We ran LAK calculations in VASP for 9 crystals that contain barium. The table gives the resulting volume per atom and minimum direct gap for each of them.

```json
[
  {"crystal": "BaO2 (Pnma)", "volume per atom (Å³)": 17.232, "minimum direct gap (eV)": 4.1},
  {"crystal": "Ba2ZrTiO6 (Amm2)", "volume per atom (Å³)": 14.445, "minimum direct gap (eV)": 3.5},
  {"crystal": "BaMgC2O6 (R-3m)", "volume per atom (Å³)": 12.213, "minimum direct gap (eV)": 4.8},
  {"crystal": "BaSnB2O6 (R-3)", "volume per atom (Å³)": 13.087, "minimum direct gap (eV)": 4.9},
  {"crystal": "Ba2YNbO6 (Fm-3m)", "volume per atom (Å³)": 15.698, "minimum direct gap (eV)": 3.5},
  {"crystal": "Ba3Y2O5F2 (I4/mmm)", "volume per atom (Å³)": 18.514, "minimum direct gap (eV)": 3.9},
  {"crystal": "BaCaTi2O6 (Cmcm)", "volume per atom (Å³)": 12.406, "minimum direct gap (eV)": 2.4},
  {"crystal": "Ba2NbInO6 (Fm-3m)", "volume per atom (Å³)": 14.902, "minimum direct gap (eV)": 3.9},
  {"crystal": "BaSrTi2O6 (P4/mmm)", "volume per atom (Å³)": 12.697, "minimum direct gap (eV)": 2.6}
]
```

The minimum direct gap spans from 2.4 eV for BaCaTi2O6 up to 4.9 eV for BaSnB2O6. Sorting by volume per atom leaves the minimum direct gap without a clear pattern.

The 3 crystals that contain titanium have a mean minimum direct gap of 2.8 eV, compared with 4.2 eV for the rest. BaMgC2O6 and BaCaTi2O6 have nearly the same volume per atom (12.213 Å³ and 12.406 Å³), but their values of minimum direct gap differ clearly: 4.8 eV against 2.4 eV.